Crystals of space group C2/m and their density, mean nearest-neighbour distance and minimum direct gap

The table lists the density, mean nearest-neighbour distance and minimum direct gap of 11 crystals of space group C2/m. All values were calculated with r2SCAN+rVV10 in the unnamed plane-wave code.

| crystal | density (g/cm³) | mean nearest-neighbour distance (Å) | minimum direct gap (eV) |
|---|---|---|---|
| BiI | 6.93 | 3.0798 | 0.900 |
| Pb7SeS6 | 7.68 | 2.9708 | 0.580 |
| As2Te3 | 6.06 | 2.7058 | 0.641 |
| HfSeS | 6.71 | 2.5789 | 1.103 |
| InS | 5.20 | 2.5468 | 1.938 |
| HfPt3Se8 | 8.37 | 2.5292 | 0.968 |
| AlBr3 | 4.12 | 2.5001 | 4.252 |
| HfPtS4 | 6.63 | 2.4395 | 1.065 |
| AlGa6N7 | 7.03 | 2.0737 | 1.804 |
| LuNbO4 | 6.26 | 1.9572 | 4.008 |
| NbGaO4 | 5.07 | 1.8805 | 4.318 |

HfPt3Se8 has the highest density in the table, 8.37 g/cm³. AlBr3 has the lowest, 4.12 g/cm³. There is an inverse trend between the density and the minimum direct gap. Crystals with a higher density mostly show a smaller minimum direct gap. AlGa6N7 and As2Te3 break the pattern. The density is 7.03 g/cm³ for AlGa6N7 and 6.06 g/cm³ for As2Te3. The minimum direct gap is 1.804 eV for AlGa6N7 and 0.641 eV for As2Te3, so that of AlGa6N7 is larger.